This table holds the minimum direct gap and effective electron mass for 13 crystals that contain zirconium. None of it is measured: the numbers were computed with PBEsol, using VASP. The atomic positions and cell shapes used here were obtained earlier with PBE. Unlike the other columns, the mean atomic mass is simply worked out from the formula.

| crystal | structure | mean atomic mass (u) | minimum direct gap (eV) | electron mass (mₑ) |
|---|---|---|---|---|
| ZrGe2N4 | R3m | 41.8 | 0.752 | 0.13 |
| ZrTi3O8 | C222 | 30.2 | 2.174 | 0.66 |
| ZrTi2GeO8 | P2 | 32.3 | 2.621 | 1.04 |
| BaSr2Zr3O9 | P-3m1 | 48.7 | 3.386 | 0.50 |
| Zr3GeO8 | C222 | 39.5 | 3.563 | 1.57 |
| ZrGeO4 | P2_1/m | 38.0 | 3.835 | 1.24 |
| Zr3HfO8 | P-4m2 | 48.3 | 4.058 | 0.85 |
| ZrHfO4 | Pmmn | 55.6 | 4.129 | 0.91 |
| ZrHfO4 | Pc | 55.6 | 4.157 | 1.54 |
| ZrHfO4 | I4_1/a | 55.6 | 4.300 | 0.82 |
| MgZr2O5 | Cmcm | 35.8 | 4.370 | 1.50 |
| Zr2GeO6 | C2 | 39.0 | 4.603 | 0.70 |
| Zr2GeO6 | C222 | 39.0 | 4.629 | 0.71 |

Do not look for a trend between the minimum direct gap and the effective electron mass here, because the table does not show one. The largest effective electron mass belongs to Zr3GeO8, with 1.57 mₑ, and the smallest effective electron mass to ZrGe2N4, with 0.13 mₑ. For ZrHfO4 (I4_1/a) the minimum direct gap is 4.300 eV and the effective electron mass is 0.82 mₑ. For MgZr2O5 the minimum direct gap is almost the same, 4.370 eV, but the effective electron mass is 1.50 mₑ.